For 9 crystals that contain gallium, the formation energy and band gap were calculated with PBEsol using Quantum ESPRESSO 7.5, and the results are collected in the table below.

```
crystal,structure,formation energy (eV/atom),band gap (eV)
Al3Ga2B3N8,Pm,-0.9984,3.52
ScAlGa2N4,Cmmm,-0.9406,0.38
Ga2CdSe4,P1,-0.5568,0.61
Al2Ga3As2P3,Imm2,-0.4160,1.34
Ga4InAs2P3,Cm,-0.3178,0.77
Ga2SbP,R3m,-0.1834,0.00
GaInSb2,P-4m2,-0.0843,0.00
AlGa2In3Sb6,P3m1,-0.0655,0.00
GaInAsN,Cm,-0.0448,0.00
```

On balance, a larger band gap goes with a lower formation energy in this set. An exception is Al2Ga3As2P3 compared with ScAlGa2N4: although the band gap of Al2Ga3As2P3 is larger (1.34 eV against 0.38 eV), its formation energy is higher (-0.4160 eV/atom against -0.9406 eV/atom). The 4 crystals that contain indium have a mean formation energy of -0.1281 eV/atom, against -0.6190 eV/atom for the rest. The highest formation energy in the table belongs to GaInAsN (-0.0448 eV/atom). The lowest formation energy belongs to Al3Ga2B3N8 (-0.9984 eV/atom). It should be borne in mind that some of these crystals exist only on paper, as calculations such as these cannot establish whether each can be made.